Values of band gaps were calculated for 19 crystals of space group R3m using PBEsol in FLEUR and are tabulated here. Before the present calculations, each structure was relaxed with PBE. Unlike the other columns, the mean atomic mass follows from the formula alone.

| crystal | mean atomic mass (u) | band gap (eV) |
|---|---|---|
| TiNbCN | 42 | 0.00 |
| AlInO3 | 38 | 0.00 |
| AlGa2InSb4 | 96 | 0.00 |
| HgCdTe2 | 142 | 0.00 |
| TiCoSi2Ge2 | 51 | 0.00 |
| GaInAsN | 68 | 0.00 |
| AlSbPN | 48 | 0.00 |
| AgPtRh3 | 122 | 0.00 |
| YSc2AlN4 | 33 | 0.16 |
| Y3Sc3GaN7 | 41 | 0.23 |
| AlGaSbP | 62 | 0.26 |
| ScAlBi2 | 122 | 0.28 |
| Li7AgAuN3 | 33 | 0.32 |
| SiPbC2 | 65 | 0.49 |
| Lu2ScInN4 | 71 | 0.60 |
| ZnPbTeSe | 120 | 0.87 |
| ZnCdSeS | 72 | 0.91 |
| LiCuBrCl | 46 | 1.27 |
| AlBiO3 | 57 | 2.39 |

The band gap and the mean atomic mass show no clear relation in this table. The band gaps here come from PBEsol, which usually gives smaller values than measurement.